We report the mean nearest-neighbour distance and minimum direct gap of 13 single layers that contain selenium. Every value results from a calculation with WC in Quantum ESPRESSO 7.5.

```
crystal,mean nearest-neighbour distance (Å),minimum direct gap (eV)
Al2SeS,2.38,2.61
Ga2SeS,2.40,2.37
GaSe,2.45,2.18
MoSe2,2.52,1.57
In2SeS,2.58,1.82
ScAsTeSe2,2.71,1.27
ScBiTeSe2,2.82,1.65
SbAsTe2Se,2.87,0.95
ScSbTe2Se,2.87,0.88
BiAsTe2Se,2.90,0.93
InSbTe2Se,2.92,0.61
InBiTe2Se,2.94,0.79
BiSbTe2Se,3.00,1.03
```

BiSbTe2Se has the largest mean nearest-neighbour distance in the table (3.00 Å), and Al2SeS has the smallest mean nearest-neighbour distance (2.38 Å). The mean nearest-neighbour distance and the minimum direct gap run in opposite directions: where the mean nearest-neighbour distance is larger, the minimum direct gap is usually smaller. The trend does not hold for BiSbTe2Se and ScSbTe2Se. Although the mean nearest-neighbour distance of BiSbTe2Se is larger (3.00 Å against 2.87 Å), its minimum direct gap is larger (1.03 eV against 0.88 eV).